Below are 16 films with (10-10) faces with their work function and mean nearest-neighbour distance. Each value was calculated in Quantum ESPRESSO 7.5 with PBE.

```
crystal            crystal structure                     film  work function (eV)  mean nearest-neighbour distance (Å)
Ti(10-10)                          –  11 Å, Ti at the surface               3.510                               2.6383
Zr2NbN3(10-10)                     –   8 Å, Nb at the surface               3.542                               2.2127
Ti3Nb(10-10)                       –  11 Å, Nb at the surface               3.837                               2.6263
TaNb2N3(10-10)                 P-62m                   13.4 Å               3.976                               2.1471
Sc4In2AsN5(10-10)                  –  11 Å, As at the surface               4.043                               2.2369
HfGaRh(10-10)                  P-62m                   12.5 Å               4.185                               2.6394
RhBi(10-10)                        –   7 Å, Bi at the surface               4.252                               2.7259
Al3Cu2(10-10)                  P-3m1                    3.6 Å               4.310                               2.5044
NbAl2Ru3(10-10)                P-3m1                   15.0 Å               4.361                               2.5965
WMoC2(10-10)                   P-3m1                    7.6 Å               4.659                               2.1415
NiRu(10-10)                     R-3m                    3.8 Å               4.710                               2.4736
Ru(10-10)                          –   9 Å, Ru at the surface               4.750                               2.6215
NiTe2(10-10)               CdI2 type                   16.6 Å               4.750                               2.5667
MnZnTe2(10-10)                 P-3m1                   10.7 Å               4.811                               2.8366
Ta3Mo3P2N4(10-10)                  –    8 Å, P at the surface               4.951                               2.2014
Pd3Te4S2(10-10)                    –   11 Å, S at the surface               5.255                               2.5645
```

MnZnTe2(10-10) has the largest mean nearest-neighbour distance in the table, 2.8366 Å. WMoC2(10-10) has the smallest mean nearest-neighbour distance, 2.1415 Å. In this table, the work function says little about the mean nearest-neighbour distance.